For 14 films with (100) faces, ionisation energy and band gap were calculated with TPSS, using VASP 6.6.1. The table gives the results. The crystal structures were relaxed beforehand with PBEsol.

| crystal | crystal structure | film | ionisation energy (eV) | band gap (eV) |
|---|---|---|---|---|
| Sr2Li2TeC(100) | Pmn2_1 | 8.2 Å | 2.3 | 0.336 |
| Ga3In2As4P(100) | I-4m2 | 4.1 Å | 5.1 | 1.322 |
| HgCdTe2(100) | Pmn2_1 | 9.2 Å | 5.2 | 1.367 |
| Al2GaAs3(100) | I-4m2 | 6.0 Å | 5.3 | 0.287 |
| Al2BSbAs2(100) | Imm2 | 3.9 Å | 5.4 | 1.671 |
| Al3Ga2As3P2(100) | Imm2 | 4.0 Å | 5.5 | 1.891 |
| ZnCd2SeS2(100) | I-4m2 | 8.1 Å | 5.7 | 1.734 |
| BaSrZr2O6(100) | I-42m | 8.7 Å | 5.8 | 3.755 |
| Zr2SeO3(100) | – | 10 Å, Se at the surface | 5.8 | 0.780 |
| Ga2InN3(100) | Cmc2_1 | 14.9 Å | 6.0 | 1.187 |
| Zr2SO3(100) | – | 10 Å, S at the surface | 6.7 | 1.529 |
| ZrO2(100) | – | 10 Å, O at the surface | 7.3 | 3.825 |
| ZnCl2(100) | Pna2_1 | 6.4 Å | 7.5 | 4.757 |
| HfTiO4(100) | Pmn2_1 | 5.8 Å | 7.6 | 4.280 |

Mostly, the band gap is larger in crystals whose ionisation energy is higher. The tendency does not always hold. For Ga2InN3(100), the ionisation energy is higher than for Al2BSbAs2(100) (6.0 eV against 5.4 eV), and still its band gap is smaller (1.187 eV against 1.671 eV). Likewise, Zr2SeO3(100) does not follow the rule when set against HgCdTe2(100). Its ionisation energy is higher (5.8 eV against 5.2 eV), but its band gap is smaller (0.780 eV against 1.367 eV). ZnCd2SeS2(100) and BaSrZr2O6(100) have nearly the same ionisation energy, 5.7 eV and 5.8 eV. Their band gap differs clearly: 1.734 eV against 3.755 eV.